Calculated density, lattice parameter a and formation energy of crystals with the Heusler structure that contain silver

Listed below are the density, lattice parameter a and formation energy of 7 crystals with the Heusler structure that contain silver, each computed at the LDA level with SIESTA 5.4.2.

```
crystal,density (g/cm³),a (Å),formation energy (eV/atom)
ScAlAg2,7.1,6.44,-0.418
ScInAg2,8.7,6.60,-0.397
ScGaAg2,8.3,6.42,-0.376
LiAg2Sn,8.3,6.48,-0.263
ZrZnAg2,9.4,6.42,-0.174
Mg2AgSb,5.7,6.86,-0.152
Cu2AgSn,9.9,6.20,0.075
```

The highest density in the set belonged to Cu2AgSn, at 9.9 g/cm³, while Mg2AgSb had the lowest density, at 5.7 g/cm³. A tendency was seen for the density to be lower in crystals with a larger lattice parameter a.

An exception was ScInAg2, whose lattice parameter a of 6.60 Å exceeded the 6.44 Å of ScAlAg2, while its density of 8.7 g/cm³ was higher than the 7.1 g/cm³ of ScAlAg2. The series ScAlAg2 7.1 g/cm³, ScGaAg2 8.3 g/cm³, ScInAg2 8.7 g/cm³ differed only in one element, taken from successive rows of the same group, and the density grew monotonically. A similar lattice parameter a did not imply a similar density: ScAlAg2 (6.44 Å) and ZrZnAg2 (6.42 Å) had values of density of 7.1 g/cm³ and 9.4 g/cm³, respectively.